## Band gaps of crystals that contain oxygen

For this table I ran SIESTA with PBE on 10 crystals that contain oxygen and took their band gaps from the output. The mean atomic mass I list is simply worked out from the formula of each crystal.

```json
[
  {"crystal": "Ti2NbVO8 (Pmmm)", "mean atomic mass (u)": 30.6, "band gap (eV)": 0.000},
  {"crystal": "MnFe5O8 (F-43m)", "mean atomic mass (u)": 33.0, "band gap (eV)": 0.000},
  {"crystal": "MgNb2O6 (P-42_1m)", "mean atomic mass (u)": 34.0, "band gap (eV)": 2.404},
  {"crystal": "NaNbO2 (P6_3/mmc)", "mean atomic mass (u)": 37.0, "band gap (eV)": 1.389},
  {"crystal": "TaNb3As4O20 (Pm)", "mean atomic mass (u)": 38.5, "band gap (eV)": 2.337},
  {"crystal": "NbCuO3 (R-3c)", "mean atomic mass (u)": 40.9, "band gap (eV)": 0.348},
  {"crystal": "ZnIn2GeO6 (P-6m2)", "mean atomic mass (u)": 46.4, "band gap (eV)": 0.000},
  {"crystal": "LaLuAl2O6 (I-42m)", "mean atomic mass (u)": 46.4, "band gap (eV)": 3.873},
  {"crystal": "Ba2CoMoO6 (Fm-3m)", "mean atomic mass (u)": 52.6, "band gap (eV)": 0.000},
  {"crystal": "Ir2RuWO8 (Pmmm)", "mean atomic mass (u)": 66.4, "band gap (eV)": 0.000}
]
```

Band gap and mean atomic mass don't seem to be connected here in any obvious way. The band gaps here are from PBE, which usually gives smaller values than measurements.